Volume per atom, Poisson's ratio and minimum optical phonon frequency for a set of crystals that contain strontium

The table lists the volume per atom, Poisson's ratio and minimum optical phonon frequency of 13 crystals that contain strontium, calculated with PET-OMat-S in UPET 0.3.1.

```
crystal            volume per atom (Å³)  Poisson's ratio  min. optical phonon at Γ (cm⁻¹)
SrTaSeO2 (P4/mmm)                 17.61             0.33                           -115.9
SrRuNO2 (P4/mmm)                  12.43             0.30                            -33.2
SrGaAg2 (R-3m)                    25.19             0.32                             24.4
SrAg2As2 (P4/nmm)                 22.74             0.37                             40.1
SrAg2Se2 (P-3m1)                  25.32             0.37                             44.5
BaSrPCl (P4/mmm)                  32.19             0.25                             45.2
Sr2MnO3 (C2/c)                    16.49             0.29                             58.8
Sr3As2 (Fdd2)                     37.54             0.31                             61.5
Ba3Sr3V2N6 (P-6)                  22.98             0.26                             65.6
SrSi2 (P4_132)                    23.53             0.28                             80.2
SrAl2Ag (P4/mmm)                  22.30             0.29                             82.3
SrCaH4 (Pmn2_1)                   13.42             0.20                             93.8
SrB6 (Pm-3m)                      10.55             0.19                            169.9
```

In most cases, a higher Poisson's ratio goes with a lower minimum optical phonon frequency. The tendency does not hold for SrAl2Ag and BaSrPCl. The Poisson's ratio of SrAl2Ag is higher, 0.29 against 0.25, but its minimum optical phonon frequency, 82.3 cm⁻¹, is higher than that of BaSrPCl, 45.2 cm⁻¹. One more deviation occurs between SrAg2Se2 and SrRuNO2. Despite the higher Poisson's ratio of SrAg2Se2 (0.37, compared with 0.30 for SrRuNO2), its minimum optical phonon frequency is higher: 44.5 cm⁻¹ against -33.2 cm⁻¹. The mean Poisson's ratio is 0.34 among the 4 crystals that contain silver and 0.27 among the others.

A negative frequency in the phonon table stands for an imaginary mode and shows that the structure cannot be regarded as stable in this form.